Fermi velocity and density of states near the Fermi level of crystals of space group Pmm2 that contain carbon

For 6 crystals of space group Pmm2 that contain carbon, the Fermi velocity and density of states near the Fermi level given here were computed with LAK, using VASP. The crystal structures used here had been relaxed beforehand with PBEsol. Mean atomic masses are listed for reference. They follow from the formulas rather than from the calculations.

```
crystal  mean Fermi velocity (×10⁵ m/s)  DOS within 0.2 eV of the Fermi level (states/eV per atom)  mean atomic mass (u)
GeSiC2                            7.904                                                       0.23                    31
TaSiC2                            4.150                                                       0.29                    58
SiSnC2                            7.023                                                       0.30                    43
HfSiC2                            6.562                                                       0.31                    58
MoGeSnC                           5.223                                                       0.43                    75
TiGeSnC                           4.162                                                       0.56                    63
```

There is a broad tendency for the Fermi velocity to move opposite to the mean atomic mass, so that a higher mean atomic mass mostly comes with a lower Fermi velocity. Among the crystals that break the pattern are MoGeSnC and TaSiC2, where a higher mean atomic mass for MoGeSnC (75 u against 58 u) goes with a higher Fermi velocity (5.223 ×10⁵ m/s against 4.150 ×10⁵ m/s). Of the crystals in the table, GeSiC2 has the highest Fermi velocity, at 7.904 ×10⁵ m/s, and TaSiC2 has the lowest, at 4.150 ×10⁵ m/s.